Crystals that contain bromine: volume per atom, effective electron mass and formation energy

Below, 16 crystals that contain bromine are listed together with their volume per atom, effective electron mass and formation energy. All values were computed in VASP 6.6.1 with r2SCAN.

| crystal | structure | volume per atom (Å³) | electron mass (mₑ) | formation energy (eV/atom) |
|---|---|---|---|---|
| Cs4Au4I7Br5 | Cmm2 | 39.3 | 0.12 | −1.06 |
| Cu2HgBr4 | I-42m | 27.6 | 0.17 | −0.54 |
| CsPbBr2Cl | P4/mmm | 40.1 | 0.23 | −1.64 |
| Mg4AsBrCl4 | Amm2 | 25.4 | 0.31 | −1.63 |
| Na4Br3Cl | Pm-3m | 25.2 | 0.35 | −1.95 |
| KNaBr2 | P-3m1 | 30.9 | 0.36 | −1.95 |
| RbIn2AgBr8 | P-1 | 31.6 | 0.41 | −1.17 |
| KTlBr2 | P-3m1 | 36.8 | 0.41 | −1.55 |
| RbZn2BBr2O3 | R32 | 23.5 | 0.44 | −1.98 |
| Sr2IBr2Cl | P3m1 | 46.9 | 0.45 | −2.28 |
| K3LaBr6 | Fm-3m | 43.1 | 0.47 | −2.12 |
| Li3YBr6 | Fm-3m | 31.4 | 0.47 | −1.76 |
| BaPbPBr | Pmm2 | 44.7 | 0.60 | −0.97 |
| TlPbBr3 | cubic perovskite | 40.5 | 0.61 | −1.04 |
| KBrO3 | R3m | 16.8 | 0.66 | −0.73 |
| Ca4IBr7 | Cm | 34.1 | 0.77 | −2.37 |

- With 0.77 mₑ, Ca4IBr7 has the largest effective electron mass of all entries, whereas the effective electron mass of Cs4Au4I7Br5, 0.12 mₑ, is the smallest.
- The effective electron mass shows no systematic dependence on the volume per atom for these crystals.
- CsPbBr2Cl and TlPbBr3 have nearly the same volume per atom (40.1 Å³ and 40.5 Å³) but clearly different effective electron masses (0.23 mₑ and 0.61 mₑ).